### Results on density of states near the Fermi level and formation energy for crystals that contain tantalum

The following table gives calculated values for 8 crystals that contain tantalum. The density of states near the Fermi level and formation energy were computed with mBEEF, and all runs were performed with VASP.

\begin{tabular}{lrrr}
\hline
crystal & structure & DOS within 0.2 eV of the Fermi level (states/eV per atom) & formation energy (eV/atom) \\
\hline
Ti2Ta3 & I4/mmm & 1.8 & 0.11 \\
TiTaW2 & Heusler & 1.1 & -0.02 \\
TaCo2Ru & P4/mmm & 0.8 & -0.18 \\
TaNbWC3 & P3m1 & 0.4 & -0.26 \\
TaAl3 & I4/mmm & 0.2 & -0.34 \\
Ta2Al3Pt & R-3m & 0.4 & -0.67 \\
TaP & WC type & 0.2 & -0.88 \\
TaFePb2O6 & P4/mmm & 0.1 & -1.92 \\
\hline
\end{tabular}

The formation energy ranges from -1.92 eV/atom for TaFePb2O6 to 0.11 eV/atom for Ti2Ta3. Crystals with a higher formation energy tend to have a higher density of states near the Fermi level as well, although the relation is not strict. This does not hold for TaAl3 and Ta2Al3Pt. The formation energy is -0.34 eV/atom for TaAl3 and -0.67 eV/atom for Ta2Al3Pt, while the density of states near the Fermi level is 0.2 states/eV per atom and 0.4 states/eV per atom, so the density of states near the Fermi level of TaAl3 is lower.